For 18 point defects in crystals that contain chromium, the change in volume per atom and distance to the site's neighbours were obtained from MACE-MPA-0 calculations carried out in MACE 0.3.16, and the results are compiled below.

```
crystal     crystal structure                                           defect  change in volume (%)  mean distance to neighbours (Å)
CrAl3O6                    R3                       Cd-doped, cell of 40 atoms                   3.1                           2.2270
Cr2CoO4                spinel                       In-doped, cell of 28 atoms                   2.1                           2.0606
KCrP2S7                    C2                                         14.3% As                   1.8                           2.2393
V3Cr                    Fm-3m                       Ta-doped, cell of 32 atoms                   1.4                           2.6195
TiCr2             cubic Laves                       Mo-doped, cell of 24 atoms                   1.2                           2.5208
HfCr3N4                 Pm-3m                       Zr-doped, cell of 32 atoms                   1.2                           2.2255
Nb2CrCo3             P6_3/mmc                                           25% Zn                   1.0                           2.4367
SrCrO2                 P4/mmm                       Au-doped, cell of 32 atoms                   1.0                           2.1412
Cr2GaAuO4                C2/m  12.5% Rh, −1% biaxial strain in the (001) plane                   0.6                           2.0587
CrMoC2               P6_3/mmc                        V-doped, cell of 32 atoms                   0.5                           2.1027
CrGaO3                    R3c                                         12.5% Ge                   0.4                           1.9598
CrBO3                    R-3c                       Fe-doped, cell of 40 atoms                   0.3                           2.0469
NbCrP                    Pnma                       Ni-doped, cell of 24 atoms                  -0.1                           2.6624
NbCr2             cubic Laves                                           25% Ta                  -0.3                           2.9112
CrMoN2                   P3m1                                            25% C                  -1.1                           2.0459
CrNiAs                  P-62m                       Si-doped, cell of 27 atoms                  -1.4                           2.3905
MgMnCr4Se8              F-43m                       Co-doped, cell of 28 atoms                  -1.8                           2.4550
VCrAs2                 Pmc2_1                                          12.5% P                  -2.0                           2.5674
```

No clear relation between distance to the site's neighbours and change in volume per atom is apparent in this set. Although the distances to the site's neighbours of Nb2CrCo3 with 25% Zn and Co-doped MgMnCr4Se8 are almost equal, at 2.4367 Å and 2.4550 Å, their changes in volume per atom differ markedly, at 1.0 % and -1.8 %.